### Calculated volume per atom and density of elemental crystals

In this table you will find 16 elemental crystals. I computed their volume per atom and density with PBE+D3(BJ), running Quantum ESPRESSO.

| crystal | volume per atom (Å³) | density (g/cm³) |
|---|---|---|
| S (Cmmm) | 16.433 | 3.24 |
| C (P6_3/mmc) | 5.639 | 3.54 |
| K (bcc) | 68.972 | 0.94 |
| Sb (bcc) | 25.925 | 7.80 |
| In (R-3m) | 26.314 | 7.25 |
| Cu (fcc) | 11.253 | 9.38 |
| Te (C2/m) | 31.064 | 6.82 |
| In (hcp) | 26.263 | 7.26 |
| Cl (Cmce) | 29.075 | 2.02 |
| Sn (Pm-3m) | 28.173 | 7.00 |
| Bi (Pm-3m) | 33.586 | 10.33 |
| As (Cmce) | 21.787 | 5.71 |
| As (bcc) | 18.241 | 6.82 |
| Se (Pm-3m) | 21.742 | 6.03 |
| Cd (hcp) | 21.130 | 8.83 |
| Ag (fcc) | 16.883 | 10.61 |

If we sort the table by density, K comes at one end with 0.94 g/cm³ and Ag at the other with 10.61 g/cm³. A plot of density against volume per atom for these crystals would show no clear trend. To get the density, I divide the mean atomic mass (in u) by the volume per atom (in Å³) and multiply by 1.6605, which gives g/cm³.